Crystals that contain phosphorus: formation energy and maximum zone-centre phonon frequency without LO shift

I calculated the formation energy and maximum zone-centre phonon frequency without LO shift of 15 crystals that contain phosphorus with SevenNet-l3i5+D3(BJ), running SevenNet, and set out the values in the table below. The mean atomic mass is derived from the formula of each crystal and not from the calculations.

| crystal | structure | mean atomic mass (u) | formation energy (eV/atom) | max. phonon at Γ, no LO shift (cm⁻¹) |
|---|---|---|---|---|
| InBiPCl | R3m | 97.56 | −0.41 | 241 |
| Bi2PICl2 | Pmn2_1 | 107.79 | −0.62 | 299 |
| Ga4SbAs2P | Amm2 | 72.68 | −0.25 | 329 |
| Ga5SbAs2P2 | Imm2 | 68.22 | −0.28 | 337 |
| Hf2PS2Cl | Pm | 81.25 | −1.43 | 343 |
| GaP | wurtzite | 50.35 | −0.39 | 346 |
| Ga4SbAs4P | Cm | 73.13 | −0.17 | 355 |
| Al4As3P | P3m1 | 45.46 | −0.47 | 419 |
| Al2In3As3P2 | R3m | 68.51 | −0.29 | 433 |
| Mg2PI | R3m | 51.62 | −0.74 | 438 |
| SiGe2P3 | Cm | 44.38 | −0.05 | 465 |
| PCl3 | P6_3 | 34.33 | −0.79 | 494 |
| AuAsP2S7 | C2 | 50.75 | −0.17 | 695 |
| P2S5 | Fdd2 | 31.75 | −0.19 | 792 |
| Al2AsPO8 | P222 | 23.99 | −1.99 | 1057 |

The maximum zone-centre phonon frequency without LO shift ranges from 241 cm⁻¹ for InBiPCl to 1057 cm⁻¹ for Al2AsPO8. There is a tendency, though not a strict one, for the maximum zone-centre phonon frequency without LO shift to decrease as the mean atomic mass increases. Consider Ga4SbAs4P and Ga5SbAs2P2. The mean atomic mass is 73.13 u for Ga4SbAs4P and 68.22 u for Ga5SbAs2P2, so Ga4SbAs4P has the higher mean atomic mass. Its maximum zone-centre phonon frequency without LO shift, however, is higher: 355 cm⁻¹, as against 337 cm⁻¹. A further exception concerns Al2In3As3P2 and GaP: Al2In3As3P2 has the higher mean atomic mass (68.51 u against 50.35 u), yet its maximum zone-centre phonon frequency without LO shift of 433 cm⁻¹ is higher than the 346 cm⁻¹ of GaP. Among the crystals that contain aluminium, of which there are 3, the maximum zone-centre phonon frequency without LO shift averages 636 cm⁻¹, while among the rest it averages 428 cm⁻¹. Similar mean atomic masses do not imply similar maximum zone-centre phonon frequencies without LO shift, as GaP and AuAsP2S7 show: 50.35 u and 50.75 u in mean atomic mass, but 346 cm⁻¹ and 695 cm⁻¹ in maximum zone-centre phonon frequency without LO shift.